Calculated electron affinity, minimum direct gap and ionisation energy of films that contain silicon

The table below gives the electron affinity, minimum direct gap and ionisation energy for 13 films that contain silicon, all of them calculated with LDA in GPAW. All calculations start from structures that I relaxed previously with PBE.

| crystal | crystal structure | film | electron affinity (eV) | minimum direct gap (eV) | ionisation energy (eV) |
|---|---|---|---|---|---|
| Si3Pb2C5(100) | C2 | 15.0 Å | 3.4 | 0.99 | 4.4 |
| SiGe4Sn(11-20) | P3m1 | 8.3 Å, H-capped | 3.7 | 1.06 | 4.5 |
| SiGe(110) | zinc blende | 15.8 Å, H-capped | 3.7 | 0.81 | 4.6 |
| Si2Sn(110) | Imma | 9.7 Å, H-capped | 3.8 | 1.44 | 4.9 |
| SiSn(100) | Pmma | 4.2 Å, H-capped | 3.2 | 1.92 | 5.0 |
| SiC(110) | zinc blende | 4.7 Å, H-capped | 2.8 | 2.78 | 5.4 |
| Si5Te2S8(110) | – | 10 Å, Te at the surface | 4.1 | 1.64 | 5.6 |
| Si5PbC6(10-10) | P31m | 9.6 Å | 4.6 | 1.86 | 6.1 |
| Si5Se2S8(110) | – | 10 Å, Se at the surface | 4.1 | 2.10 | 6.1 |
| SiSe2(110) | I-42d | 10.6 Å | 4.5 | 1.88 | 6.4 |
| Si5S8O2(110) | – | 10 Å, O at the surface | 4.4 | 3.05 | 7.4 |
| SnSiO4(010) | Cmmm | 6.5 Å | 6.3 | 1.43 | 7.7 |
| SiO2(100) | rutile | 16.9 Å | 4.3 | 4.49 | 8.8 |

In this set, the electron affinity is largest for SnSiO4(010) and smallest for SiC(110), at 6.3 eV and 2.8 eV respectively. The ionisation energy and the electron affinity broadly go together in this table. A higher ionisation energy usually comes with a larger electron affinity. The trend breaks down for SiC(110) relative to SiGe4Sn(11-20). Its ionisation energy is higher, at 5.4 eV against 4.5 eV, but its electron affinity is smaller, at 2.8 eV against 3.7 eV. A further exception is found for SiO2(100) and Si5PbC6(10-10): SiO2(100) has the higher ionisation energy (8.8 eV against 6.1 eV), yet its electron affinity of 4.3 eV is smaller than the 4.6 eV of Si5PbC6(10-10). The 3 crystals that contain oxygen have a mean electron affinity of 5.0 eV, compared with 3.8 eV for the remaining ones.